## Calculated density, volume per atom and formation energy of crystals that contain chromium

Listed here are 9 crystals that contain chromium with their density, volume per atom and formation energy, calculated with r2SCAN in the unnamed code. Unlike the other columns, the mean atomic mass comes from the formula, not from the calculations.

| crystal | structure | density (g/cm³) | volume per atom (Å³) | mean atomic mass (u) | formation energy (eV/atom) |
|---|---|---|---|---|---|
| Ta4CrRu3N4 | I4mm | 13.4 | 11.717 | 94.59 | -0.698 |
| Ta2CrB2 | P4/mbm | 12.8 | 11.282 | 87.10 | -0.724 |
| TaCrC2 | P4/mmm | 10.3 | 10.356 | 64.24 | -0.362 |
| CrMo3N4 | P-3m1 | 8.7 | 9.494 | 49.48 | -0.475 |
| Nb3CrN4 | Imm2 | 7.9 | 10.211 | 48.34 | -1.043 |
| CrMoP2 | P-6m2 | 6.5 | 13.345 | 52.47 | -0.518 |
| Sr2CrMoO6 | Fm-3m | 5.8 | 11.941 | 41.92 | -2.777 |
| CrW2O9 | Cmmm | 5.5 | 14.167 | 46.97 | -1.896 |
| Cr3MoO12 | Pmm2 | 3.4 | 13.623 | 27.75 | -1.605 |

The volume per atom is largest for CrW2O9 and smallest for CrMo3N4. Crystals with a larger volume per atom mostly have a lower density.

An exception is Ta4CrRu3N4. Its volume per atom is larger than that of CrMo3N4 (11.717 Å³ against 9.494 Å³), but its density is higher: 13.4 g/cm³ against 8.7 g/cm³. Although the volume per atom of Ta4CrRu3N4 is larger, its density exceeds that of CrMo3N4. This follows from the heavier atoms of Ta4CrRu3N4, with a mean atomic mass of 94.59 u against 49.48 u. Averaged over the 3 crystals that contain oxygen, the volume per atom is 13.244 Å³. The other crystals average 11.068 Å³.